A survey of crystals that contain lithium by calculated effective electron mass, effective hole mass, mean nearest-neighbour distance and band gap

The table below collects the calculated effective electron mass, effective hole mass, mean nearest-neighbour distance and band gap of 7 crystals that contain lithium, obtained with r2SCAN in GPAW 26.7.0.

<table>
<tr><th>crystal</th><th>electron mass (mₑ)</th><th>hole mass (mₑ)</th><th>mean nearest-neighbour distance (Å)</th><th>band gap (eV)</th></tr>
<tr><td>Li8I7Cl (Fm-3m)</td><td>0.43</td><td>0.7</td><td>2.9239</td><td>4.396</td></tr>
<tr><td>LiO (P6_3/mmc)</td><td>0.89</td><td>3.0</td><td>1.7967</td><td>2.819</td></tr>
<tr><td>Li2PtCl6 (Fm-3m)</td><td>0.56</td><td>2.1</td><td>2.5448</td><td>1.877</td></tr>
<tr><td>Li2PdH4 (I4/mmm)</td><td>0.36</td><td>1.4</td><td>1.7982</td><td>1.678</td></tr>
<tr><td>Li6SbAs (P4/nmm)</td><td>0.37</td><td>0.3</td><td>2.7283</td><td>1.297</td></tr>
<tr><td>Ba2Li2CS (P-6m2)</td><td>0.34</td><td>2.9</td><td>2.6238</td><td>0.693</td></tr>
<tr><td>Li4Se3S (P3m1)</td><td>0.35</td><td>0.8</td><td>2.5280</td><td>0.635</td></tr>
</table>

A larger effective electron mass is, for the most part, accompanied by a larger band gap. For LiO, the effective electron mass of 0.89 mₑ exceeds the 0.43 mₑ of Li8I7Cl, yet its band gap is smaller, 2.819 eV against 4.396 eV, contrary to the trend. The band gap ranges from 0.635 eV for Li4Se3S to 4.396 eV for Li8I7Cl.